Values of ionisation energy, surface energy and minimum direct gap for 14 films with (11-20) faces are given below. They were computed with VASP 6.6.1 using PBEsol.

| crystal | crystal structure | film | ionisation energy (eV) | surface energy (J/m²) | minimum direct gap (eV) |
|---|---|---|---|---|---|
| Al2InBP4(11-20) | P3m1 | 5.6 Å | 5.0 | 0.62 | 0.4 |
| GeTe(11-20) | R3m | 16.6 Å | 4.7 | 0.35 | 0.6 |
| SrCdSnH2(11-20) | P3m1 | 7.1 Å | 4.4 | 0.61 | 0.7 |
| HgP2(11-20) | P6_3/mmc | 4.9 Å | 4.8 | 0.43 | 1.1 |
| MgHg2S3(11-20) | P3m1 | 8.2 Å | 5.9 | 0.34 | 1.3 |
| ZnCd2HgO4(11-20) | P3m1 | 3.5 Å | 5.5 | 0.40 | 1.5 |
| Y2AlInN4(11-20) | P3m1 | 3.6 Å | 3.8 | 1.10 | 1.5 |
| Ga2InSbAs2(11-20) | P3m1 | 4.2 Å | 5.1 | 0.46 | 1.5 |
| Li3AgPCl(11-20) | R3m | 14.2 Å | 4.4 | -0.63 | 1.6 |
| Al4C3(11-20) | R-3m | 6.7 Å | 4.8 | 1.96 | 1.7 |
| In5As2P3(11-20) | R3m | 4.2 Å | 5.3 | 0.51 | 1.7 |
| Pb4SeS3(11-20) | R-3m | 4.2 Å | 4.8 | 0.26 | 1.7 |
| ZnCd3Se2S2(11-20) | R3m | 4.1 Å | 5.9 | 0.28 | 2.1 |
| Zn4CdSeS4(11-20) | R3m | 5.8 Å | 5.9 | 0.48 | 2.1 |

The values of ionisation energy give no clear indication of surface energy here. Crystals that contain aluminium (3 entries) have a mean surface energy of 1.23 J/m², the others one of 0.32 J/m².